### Young's modulus and volume per atom of crystals that contain aluminium

The following values of Young's modulus and volume per atom were obtained by calculation for 14 crystals that contain aluminium. All calculations used PET-OMAD-S as implemented in UPET.

```
crystal,structure,Young's modulus (GPa),volume per atom (Å³)
AlGa10SbP12,P1,72.7,20.738
AlGaIn2Sb2As2,Pc,64.7,28.464
Al2GaIn2SbAs4,Cm,73.6,26.063
Al3Ga2InAs4P2,P1,90.6,22.780
AlInB4Sb6,Cm,97.9,21.904
AlGa3B2P6,Cm,145.9,16.930
Sc3AlGaIn3N8,Cm,277.0,11.110
AlIn2AsP2,Cm,81.0,24.473
TiTaAl5W,P4/mmm,179.2,15.683
Al3CoNiRu,P4mm,244.4,12.105
Al5AuW2,P4/mmm,196.7,15.260
Al3Ga2Sb4As,Cm,73.6,27.604
AlCoCu2,P4/mmm,204.0,11.382
TiAl3N4,Pm-3m,521.0,8.607
```

The volume per atom ranges from 8.607 Å³ for TiAl3N4 to 28.464 Å³ for AlGaIn2Sb2As2. The data indicate that a smaller volume per atom is usually found alongside a higher Young's modulus. One departure from this concerns AlIn2AsP2 and AlGa10SbP12. Although the Young's modulus of AlIn2AsP2 is higher, at 81.0 GPa against 72.7 GPa, its volume per atom is larger, at 24.473 Å³ against 20.738 Å³. Of the crystals listed, 5 contain arsenic. Their mean volume per atom is 25.877 Å³, while that of the others is 14.858 Å³. These results say nothing about whether every crystal listed can be synthesised. Several exist only on paper.